# Computed formation energy, maximum atomic spin moment and volume per atom for crystals of space group P3m1

The table lists the formation energy, maximum atomic spin moment and volume per atom of 13 crystals of space group P3m1, calculated with PBE+U in VASP 6.6.1. Unlike the other columns, the mean atomic mass comes directly from the formula, not from the calculations.

```
crystal      mean atomic mass (u)  formation energy (eV/atom)  max. spin moment of an atom (μB)  volume per atom (Å³)
MgMn4O5                     32.41                       −2.15                              4.58                  13.7
MnZn7O8                     40.04                       −1.80                              4.57                  12.6
Ba3MnOs2O9                  66.09                       −2.36                              4.56                  13.8
MgMnZn8O10                  38.11                       −1.92                              4.56                  12.6
Ba6Ti5MnO18                 46.87                       −3.36                              3.11                  13.5
Sr6Cr5PtO18                 42.29                       −2.47                              2.83                  12.4
MgZn7Co2O10                 37.99                       −1.80                              2.70                  12.4
MgZn8CoO10                  38.31                       −1.85                              2.70                  12.4
Zn4CoO5                     40.04                       −1.68                              2.70                  12.4
Zn7Co2NiO10                 39.71                       −1.60                              2.69                  12.4
YCr3CuO8                    33.57                       −2.24                              2.66                  11.9
NaYCr3O8                    30.45                       −2.31                              2.27                  12.0
NaYV3O8                     30.21                       −2.62                              1.04                  12.2
```

A larger volume per atom mostly goes with a larger maximum atomic spin moment. Compared with YCr3CuO8, NaYV3O8 has a larger volume per atom, 12.2 Å³ against 11.9 Å³, and nevertheless a smaller maximum atomic spin moment, 1.04 μB against 2.66 μB. Crystals that contain manganese, 5 in number, average 4.28 μB in maximum atomic spin moment, while the rest average 2.45 μB.